# Log entry, films with (10-10) faces: mean nearest-neighbour distance and surface energy

We ran MACE-MPA-0 calculations in MACE 0.3.16 on 11 films with (10-10) faces and collected their mean nearest-neighbour distance and surface energy in the table below.

| crystal | crystal structure | film | mean nearest-neighbour distance (Å) | surface energy (J/m²) |
|---|---|---|---|---|
| GaSe(10-10) | NiAs type | 9.8 Å | 2.724 | 0.230 |
| CdS(10-10) | wurtzite | 10.9 Å | 2.521 | 0.294 |
| CuO(10-10) | wurtzite | 5.3 Å | 1.851 | 0.414 |
| MgS(10-10) | wurtzite | 3.5 Å | 2.369 | 0.425 |
| Cd3Se2S(10-10) | P-3m1 | 6.8 Å | 2.574 | 0.431 |
| Al(10-10) | hcp | 9.8 Å | 2.822 | 0.776 |
| ZnO(10-10) | wurtzite | 5.6 Å | 1.909 | 0.815 |
| ScAl2GaO6(10-10) | P-3m1 | 8.2 Å | 1.870 | 1.039 |
| Al2GaB3N6(10-10) | P31m | 4.3 Å | 1.585 | 1.137 |
| CoSn(10-10) | P6/mmm | 6.1 Å | 2.532 | 1.394 |
| Hf(10-10) | hcp | 8.2 Å | 3.023 | 1.820 |

Of all the entries, Hf(10-10) has the highest surface energy, at 1.820 J/m², and GaSe(10-10) has the lowest, at 0.230 J/m². Knowing the mean nearest-neighbour distance of a crystal here does not tell you much about its surface energy. Cd3Se2S(10-10) and CoSn(10-10) have nearly the same mean nearest-neighbour distance, 2.574 Å and 2.532 Å, but clearly different values of the surface energy, 0.431 J/m² and 1.394 J/m². The 3 crystals that contain sulfur have a mean surface energy of 0.383 J/m². The others average 0.953 J/m².